**On the formation energy, density and mean nearest-neighbour distance of crystals of two elements**

We consider here 8 crystals of two elements, whose formation energy, density and mean nearest-neighbour distance were computed with r2SCAN in VASP and are listed in the table that follows. The mean atomic mass depends only on the formula and is therefore not a calculated quantity.

```
crystal    structure  mean atomic mass (u)  formation energy (eV/atom)  density (g/cm³)  mean nearest-neighbour distance (Å)
Si3As4         Fd-3m                 54.85                        0.15            4.591                               2.4354
NbB2            R-3m                 38.18                       −0.69            6.423                               1.9616
Ca3Cu8         Im-3m                 57.15                       −0.08            5.659                               2.6007
GeS      zinc blende                 52.34                        0.16            3.150                               2.6170
GeC      zinc blende                 42.32                        0.31            5.886                               1.9794
Si5Sn7            Pm                 80.95                        0.15            4.796                               2.5436
CdF2          rutile                 50.14                       −2.44            5.403                               2.2202
WP2           Cmc2_1                 81.93                       −0.40            9.204                               2.2631
```

- Taken as a whole, the table shows the density decreasing as the mean nearest-neighbour distance increases, albeit not in every case.
- Compare Ca3Cu8 with Si3As4. With 2.6007 Å against 2.4354 Å, Ca3Cu8 has a larger mean nearest-neighbour distance, yet its density of 5.659 g/cm³ is higher than the 4.591 g/cm³ of Si3As4.
- With mean nearest-neighbour distances of 2.6007 Å and 2.6170 Å, Ca3Cu8 and GeS are hardly distinguishable in this respect, yet the density is 5.659 g/cm³ for the one and 3.150 g/cm³ for the other.